## Mean nearest-neighbour distance, density and formation energy of crystals that contain iron

The table gives the mean nearest-neighbour distance, density and formation energy calculated for 21 crystals that contain iron. The calculations were performed with VASP 6.6.1 at the PBE level. The values of the mean atomic mass follow from the formula of each crystal and are not computed quantities.

| crystal | mean atomic mass (u) | mean nearest-neighbour distance (Å) | density (g/cm³) | formation energy (eV/atom) |
|---|---|---|---|---|
| Na2LiFeF6 (P-3m1) | 22.3 | 2.051 | 2.80 | -2.48 |
| NaFeF3 (Cmcm) | 27.2 | 2.139 | 3.69 | -2.25 |
| Li3FeNi3O8 (R-3m) | 25.4 | 1.941 | 4.61 | -1.28 |
| FeP2 (Pnnm) | 39.3 | 2.241 | 5.14 | -0.56 |
| Ba3CdFe2O6 (C2/m) | 61.0 | 2.179 | 6.19 | -1.83 |
| FeNiO2 (Imma) | 36.6 | 2.117 | 6.22 | -0.70 |
| FeHSe2 (Pnnm) | 53.7 | 1.889 | 6.23 | -0.10 |
| La2GaFeO6 (R-3) | 49.9 | 2.087 | 6.72 | -2.52 |
| VFeN2 (R-3m) | 33.7 | 2.018 | 6.73 | -0.36 |
| FeCo2Se4 (C2/m) | 69.9 | 2.388 | 6.98 | -0.27 |
| ZnFe6Ge (P2/m) | 59.1 | 2.469 | 8.00 | 0.05 |
| Fe3NiAs4 (Pm) | 65.7 | 2.322 | 8.07 | -0.24 |
| EuFe2As2 (I4/mmm) | 82.7 | 2.487 | 8.09 | -0.60 |
| MnFe2Co9 (P4/mmm) | 58.1 | 2.495 | 8.67 | 0.04 |
| ZrFePd (Imma) | 84.5 | 2.677 | 8.68 | -0.34 |
| Fe3Pd2 (R-3m) | 76.1 | 2.580 | 9.26 | 0.05 |
| FeCoPd (I4mm) | 73.7 | 2.488 | 9.45 | 0.02 |
| MnFeNi3Pd3 (P-4m2) | 75.8 | 2.624 | 9.58 | -0.10 |
| Fe3Ir3AsP2 (Pm) | 97.9 | 2.293 | 12.21 | -0.22 |
| FePt5 (P-3m1) | 171.9 | 2.703 | 18.85 | -0.08 |
| FePtIr6 (P4/mmm) | 175.5 | 2.697 | 20.32 | 0.02 |

A tendency for the mean nearest-neighbour distance to be larger in crystals whose mean atomic mass is higher can be seen in the table. An exception is found for Fe3Ir3AsP2 and MnFe2Co9. The mean atomic mass of Fe3Ir3AsP2 is higher (97.9 u against 58.1 u), yet its mean nearest-neighbour distance is smaller (2.293 Å against 2.495 Å). Among the crystals considered, FePt5 has the largest mean nearest-neighbour distance, at 2.703 Å, while the smallest mean nearest-neighbour distance, 1.889 Å, is obtained for FeHSe2. Whether all of these crystals can actually be prepared is not shown by calculations of this type, and some of them exist only as theoretical structures.